This table covers 9 crystals of space group Cc. For each, the band gap and formation energy were computed with PBE. GPAW was used.

```
crystal,band gap (eV),formation energy (eV/atom)
InSbTe3,0.7,-0.133
SnCO4,1.7,-1.194
YMg2VO6,2.2,-2.660
ZnPdIr2B2,0.0,-0.287
Mg2ScVO6,2.2,-2.673
ScAl3N4,3.6,-1.356
Cs5KZnSe4,1.5,-1.054
GaInTe3,0.8,-0.308
Ga2Te2S,0.8,-0.414
```

The band gap ranges from 0.0 eV for ZnPdIr2B2 to 3.6 eV for ScAl3N4. On the whole, the band gap is smaller in crystals whose formation energy is higher. The trend is not without exceptions. One exception is ScAl3N4 compared with Mg2ScVO6: ScAl3N4 has the higher formation energy of the two (−1.356 eV/atom against −2.673 eV/atom), yet its band gap is larger (3.6 eV against 2.2 eV). Averaged over the 3 crystals that contain tellurium, the band gap is 0.8 eV. Averaged over the others, it is 1.9 eV. With PBE, band gaps usually come out smaller than measured values. Calculations of this kind do not show whether all of these crystals can be made. Some of them exist only on paper.